We calculated the formation energy and volume per atom of 10 crystals that contain phosphorus with MACE-MPA-0+D3(BJ) in MACE, and the table collects the results. The mean atomic mass needs no calculation beyond the formula itself.

<table>
<tr><th>crystal</th><th>structure</th><th>formation energy (eV/atom)</th><th>mean atomic mass (u)</th><th>volume per atom (Å³)</th></tr>
<tr><td>Al5InP6</td><td>Cm</td><td>-0.51</td><td>36.30</td><td>21.054</td></tr>
<tr><td>Al2Ga6P7N</td><td>Pm</td><td>-0.42</td><td>43.95</td><td>18.948</td></tr>
<tr><td>Ga4As3P</td><td>Pmm2</td><td>-0.34</td><td>66.83</td><td>22.159</td></tr>
<tr><td>Ga4InAs2P3</td><td>R3m</td><td>-0.30</td><td>63.65</td><td>22.340</td></tr>
<tr><td>Ga2PN</td><td>P3m1</td><td>-0.27</td><td>46.11</td><td>15.496</td></tr>
<tr><td>GaInAsP</td><td>Cm</td><td>-0.24</td><td>72.61</td><td>24.379</td></tr>
<tr><td>BaNaIn3P4</td><td>P-43m</td><td>-0.20</td><td>69.85</td><td>28.905</td></tr>
<tr><td>ZnSnP2</td><td>I-42d</td><td>-0.17</td><td>61.51</td><td>22.592</td></tr>
<tr><td>In7As2P3N2</td><td>Cm</td><td>-0.06</td><td>76.75</td><td>23.067</td></tr>
<tr><td>Hg2GeSnAs2P2</td><td>C2</td><td>0.07</td><td>100.54</td><td>25.083</td></tr>
</table>

A higher formation energy tends to go with a higher mean atomic mass in this table. Ga2PN and Ga4As3P go against this tendency: Ga2PN has the higher formation energy (-0.27 eV/atom against -0.34 eV/atom), yet its mean atomic mass, 46.11 u, is lower than that of Ga4As3P, 66.83 u. The formation energy ranges from -0.51 eV/atom for Al5InP6 to 0.07 eV/atom for Hg2GeSnAs2P2.